# Calculated maximum shift of a host atom and density of states near the Fermi level for point defects in crystals that contain cadmium

Below are the maximum shift of a host atom and density of states near the Fermi level of 8 point defects in crystals that contain cadmium, all calculated with PBE in Quantum ESPRESSO 7.5.

| crystal | crystal structure | defect | max. shift of a host atom (Å) | DOS within 0.4 eV of the Fermi level (states/eV per atom) |
|---|---|---|---|---|
| Li4In2CdPd | R3m | Cd vacancy, cell of 31 atoms | 0.2 | 0.348 |
| NaCd3 | Fm-3m | Na vacancy, cell of 31 atoms | 0.3 | 0.328 |
| BaAlCdSi2 | P3m1 | Al vacancy, cell of 29 atoms | 2.8 | 0.364 |
| CdAu3 | Cu3Au type | O interstitial, cell of 33 atoms | 0.4 | 0.301 |
| Ti2Cd | I4/mmm | Cd vacancy, cell of 26 atoms | 0.1 | 0.840 |
| Cd5Cu2 | P6_3/mmc | H interstitial, cell of 29 atoms | 0.2 | 0.238 |
| CdPd5As | P4/mmm | Cd interstitial, cell of 29 atoms | 0.1 | 0.312 |
| Zn5Cd | P-6m2 | Zn vacancy (site 3 of 3), cell of 23 atoms | 0.1 | 0.290 |

Between the density of states near the Fermi level and the maximum shift of a host atom there is no clear connection in these results.